# Maximum atomic spin moment and gap between filled and empty levels across point defects in crystals that contain oxygen

For 7 point defects in crystals that contain oxygen, the maximum atomic spin moment and gap between filled and empty levels were computed at the TASK level with GPAW. The table gives the results. Structures used here come from earlier relaxations with PBEsol.

| crystal | crystal structure | defect | max. spin moment of an atom (μB) | gap between filled and empty levels (eV) |
|---|---|---|---|---|
| PbTiO3 | P4mm | 25% Bi | 0.180 | 0.507 |
| Al2O3 | C2/m | 16.7% N | 0.322 | 1.487 |
| ScAl2GaO6 | R3 | Sn-doped, cell of 40 atoms | 0.355 | 0.936 |
| SiGeSn2O8 | Cmmm | Sn vacancy, cell of 23 atoms | 0.560 | 0.000 |
| ZrO2 | P4_2/nmc | 25% Nb, −0.5% biaxial strain in the (001) plane | 0.800 | 0.194 |
| Li3CrO4 | Pmn2_1 | 6.25% F | 1.939 | 0.179 |
| SrTiO3 | I4/mcm | Re-doped, cell of 40 atoms | 2.784 | 0.000 |

The maximum atomic spin moment and the gap between filled and empty levels tend to move in opposite directions. Where the maximum atomic spin moment is larger, the gap between filled and empty levels is mostly smaller. An exception appears between Li3CrO4 with 6.25% F (maximum atomic spin moment 1.939 μB, gap between filled and empty levels 0.179 eV) and the Sn vacancy in SiGeSn2O8 (maximum atomic spin moment 0.560 μB, gap between filled and empty levels 0.000 eV). The maximum atomic spin moment is larger for Li3CrO4 with 6.25% F, but its gap between filled and empty levels is larger. No crystal in the table exceeds the maximum atomic spin moment of Re-doped SrTiO3, and none falls below that of PbTiO3 with 25% Bi.